**Crystals that contain vanadium and their calculated maximum atomic spin moments**

The following values are calculated, not measured: maximum atomic spin moments for 11 crystals that contain vanadium, obtained with r2SCAN in the unnamed code. Before these calculations, the structures were relaxed with a different method, LDA. The mean atomic mass requires no calculation beyond the formula itself. As a caveat, the calculations do not demonstrate that all of these crystals can be produced. Some of them have so far been described only on paper.

```
crystal          mean atomic mass (u)  max. spin moment of an atom (μB)
Ta2VWO8 (P2/m)                     60                             1.373
TaNbVWO8 (Pm)                      53                             1.285
TiTa2VO8 (Cm)                      49                             1.517
HfVO4 (P-4m2)                      49                             0.884
Nb2VWO8 (P2/m)                     46                             1.252
TiNbVWO8 (Cm)                      42                             1.367
TiTaNbVO8 (Cm)                     42                             1.463
TiVO3 (R3c)                        29                             1.645
V4FeCuO12 (P-1)                    29                             3.718
TiVO4 (Cmmm)                       27                             0.796
VAlO3 (R3c)                        25                             1.514
```

The largest maximum atomic spin moment in the table belongs to V4FeCuO12 (3.718 μB), and the smallest to TiVO4 (0.796 μB). The maximum atomic spin moment and the mean atomic mass vary largely independently of each other in these data. Ta2VWO8 and TiNbVWO8 have nearly the same maximum atomic spin moment (1.373 μB and 1.367 μB), but clearly different mean atomic masses (60 u and 42 u).